Screening of crystals of space group C2/m: formation energies

Listed below are the formation energies of 11 crystals of space group C2/m, as obtained from calculations at the PBE level with VASP. The mean atomic mass given in the table is not a calculated quantity. It follows directly from the chemical formula.

\begin{tabular}{lrr}
\hline
crystal & mean atomic mass (u) & formation energy (eV/atom) \\
\hline
Zr5HfN6 & 59.89 & -1.766 \\
Zr2Ti2NbN5 & 44.11 & -1.578 \\
ZrHf5C6 & 87.98 & -0.998 \\
Ta3Se4 & 122.68 & -0.636 \\
BaMn8P4 & 53.90 & -0.513 \\
Pd3Bi2Se2 & 127.88 & -0.359 \\
CaMn3Al9 & 34.44 & -0.259 \\
Ge2SnS3 & 60.02 & -0.257 \\
CuAgPd2 & 96.06 & -0.058 \\
Li2Au3H6 & 55.53 & 0.027 \\
Ge4C & 60.51 & 0.373 \\
\hline
\end{tabular}

No consistent tendency in the mean atomic mass can be read from the formation energy for this set of crystals.